**Computed defect formation energy, outward shift of the neighbours and maximum shift of a host atom of titanium vacancies**

The following 9 titanium vacancies were calculated with MACE-MPA-0. The program was MACE. The table shows their defect formation energy, outward shift of the neighbours and maximum shift of a host atom.

| crystal | crystal structure | defect | defect formation energy (eV) | mean outward shift of neighbours (Å) | max. shift of a host atom (Å) |
|---|---|---|---|---|---|
| MgTi4O8 | R-3m | Ti vacancy (site 1 of 2), cell of 25 atoms | 3.8 | 0.11 | 0.62 |
| CdTiO3 | Imma | Ti vacancy, cell of 39 atoms | 14.2 | 0.13 | 0.57 |
| BaSrTi2O6 | I4mm | Ti vacancy, cell of 29 atoms | 13.8 | 0.11 | 0.27 |
| Ti2Ga | P6_3/mmc | Ti vacancy (11-fold site), cell of 35 atoms | 1.7 | -0.08 | 0.17 |
| Ti2NbN3 | C2/m | Ti vacancy (site 1 of 2), cell of 23 atoms | 3.2 | 0.06 | 0.15 |
| BaSr2Ti3O9 | P-3m1 | Ti vacancy (site 1 of 2), cell of 29 atoms | 13.6 | 0.12 | 0.14 |
| TiMo3N4 | P-6m2 | Ti vacancy, +1.5% biaxial strain in the (0001) plane, cell of 31 atoms | 3.0 | 0.07 | 0.13 |
| Ti4HgPbC2 | P-6m2 | Ti vacancy (site 2 of 2), cell of 31 atoms | 3.9 | 0.10 | 0.10 |
| Ti3TaAl8 | Imm2 | Ti vacancy (site 3 of 3), cell of 23 atoms | 2.0 | -0.02 | 0.07 |

On the whole, the defect formation energy is higher where the outward shift of the neighbours is larger. This is a tendency, not a law. Compare the Ti vacancy in MgTi4O8 and the Ti vacancy in Ti4HgPbC2. The outward shift of the neighbours of the Ti vacancy in MgTi4O8 is larger, at 0.11 Å against 0.10 Å. Yet its defect formation energy is lower: 3.8 eV against 3.9 eV. Among these crystals, the defect formation energy of the Ti vacancy in CdTiO3 is highest, namely 14.2 eV. That of the Ti vacancy in Ti2Ga is lowest, namely 1.7 eV. On average, the defect formation energy is 11.3 eV for the 4 crystals that contain oxygen, and 2.8 eV for the rest. The defect energies are for neutral defects. Atoms are taken to be exchanged with the pure elements.